For 8 crystals of space group Fmm2 that contain sulfur the table gives mean nearest-neighbour distance, lattice parameter b and lattice parameter c, each value calculated at the PET-OMAD-S level with UPET.

<table>
<tr><th>crystal</th><th>mean nearest-neighbour distance (Å)</th><th>b (Å)</th><th>c (Å)</th></tr>
<tr><td>Ga2Tl2TeSe2S</td><td>2.6082</td><td>11.44</td><td>11.36</td></tr>
<tr><td>Si2Se3S</td><td>2.4450</td><td>8.43</td><td>8.56</td></tr>
<tr><td>Pb2Se3S</td><td>2.5812</td><td>8.90</td><td>8.94</td></tr>
<tr><td>Sn2Pb2SeS3</td><td>2.8421</td><td>11.76</td><td>8.40</td></tr>
<tr><td>Zn2Cd2TeSeS2</td><td>2.4505</td><td>8.28</td><td>11.77</td></tr>
<tr><td>Sn2Se3S</td><td>2.5636</td><td>8.85</td><td>8.87</td></tr>
<tr><td>Ag3SBr</td><td>2.5127</td><td>9.45</td><td>9.91</td></tr>
<tr><td>Ge2Se3S</td><td>2.4737</td><td>8.49</td><td>8.55</td></tr>
</table>

Looking across the table, a larger mean nearest-neighbour distance tends to come with a larger lattice parameter b. The tendency does not hold for every pair. Pb2Se3S has the larger mean nearest-neighbour distance (2.5812 Å against 2.5127 Å for Ag3SBr), yet its lattice parameter b of 8.90 Å is smaller than that of Ag3SBr, at 9.45 Å. The series Si2Se3S 8.43 Å, Ge2Se3S 8.49 Å, Sn2Se3S 8.85 Å, Pb2Se3S 8.90 Å swaps a single element for the next one down its group, and the lattice parameter b goes up each time.